Mean nearest-neighbour distance, work function and surface energy of films that contain silicon from calculation

All values of mean nearest-neighbour distance, work function and surface energy in the table refer to 6 films that contain silicon and were computed with CP2K at the optB88-vdW level.

| crystal | crystal structure | film | mean nearest-neighbour distance (Å) | work function (eV) | surface energy (J/m²) |
|---|---|---|---|---|---|
| Si2GeC(11-20) | P6_3mc | 5.1 Å | 2.00 | 4.789 | 0.786 |
| SrSi2(100) | I4_1/amd | 8.8 Å | 2.60 | 3.429 | 0.910 |
| LiYSi(10-10) | P-62m | 18.0 Å | 2.77 | 3.146 | 1.460 |
| PdSi(100) | Pnma | 11.1 Å | 2.44 | 4.878 | 1.723 |
| ZrSi(100) | Pnma | 3.5 Å | 2.58 | 3.410 | 2.383 |
| HfSi(100) | Pnma | 3.5 Å | 2.55 | 3.404 | 2.523 |

The largest work function in the table is found for PdSi(100), at 4.878 eV, and the smallest for LiYSi(10-10), at 3.146 eV. A smaller mean nearest-neighbour distance is mostly found in crystals whose work function is larger. This trend does not hold for every pair, however. Of SrSi2(100) and HfSi(100), SrSi2(100) has the larger work function (3.429 eV against 3.404 eV), yet its mean nearest-neighbour distance (2.60 Å) is larger than that of HfSi(100) (2.55 Å).